For 13 crystals of space group R3m, I calculated the mean nearest-neighbour distance and density with Stillinger-Weber, using LAMMPS. The values are collected below. The mean atomic mass is not a result of the calculations. It follows directly from the formula.

<table>
<tr><th>crystal</th><th>mean nearest-neighbour distance (Å)</th><th>density (g/cm³)</th><th>mean atomic mass (u)</th></tr>
<tr><td>Zn3HgTe4</td><td>2.656</td><td>6.36</td><td>113</td></tr>
<tr><td>Cd3HgSe4</td><td>2.621</td><td>6.37</td><td>107</td></tr>
<tr><td>Cd3Hg2Se2S3</td><td>2.548</td><td>6.32</td><td>99</td></tr>
<tr><td>Zn5Cd2Te6S</td><td>2.609</td><td>5.63</td><td>96</td></tr>
<tr><td>Zn3HgSe4</td><td>2.471</td><td>6.16</td><td>89</td></tr>
<tr><td>Zn2Cd3Se5</td><td>2.522</td><td>5.60</td><td>86</td></tr>
<tr><td>Zn4HgTe2SeS2</td><td>2.476</td><td>5.79</td><td>86</td></tr>
<tr><td>Cd5SeS4</td><td>2.533</td><td>5.03</td><td>77</td></tr>
<tr><td>ZnCd4Se2S3</td><td>2.515</td><td>5.14</td><td>77</td></tr>
<tr><td>Zn3Hg2S5</td><td>2.385</td><td>5.77</td><td>76</td></tr>
<tr><td>Zn5Se4S</td><td>2.421</td><td>5.05</td><td>67</td></tr>
<tr><td>Zn2Cd5S7</td><td>2.439</td><td>4.68</td><td>66</td></tr>
<tr><td>Zn5Se2S3</td><td>2.371</td><td>4.59</td><td>58</td></tr>
</table>

The mean nearest-neighbour distance ranges from 2.371 Å for Zn5Se2S3 to 2.656 Å for Zn3HgTe4. The mean nearest-neighbour distance and the mean atomic mass broadly rise together. Crystals with a larger mean nearest-neighbour distance mostly also have a higher mean atomic mass. An exception is Cd5SeS4: its mean nearest-neighbour distance (2.533 Å) is larger than that of Zn3HgSe4 (2.471 Å), yet its mean atomic mass (77 u) is lower than that of Zn3HgSe4 (89 u).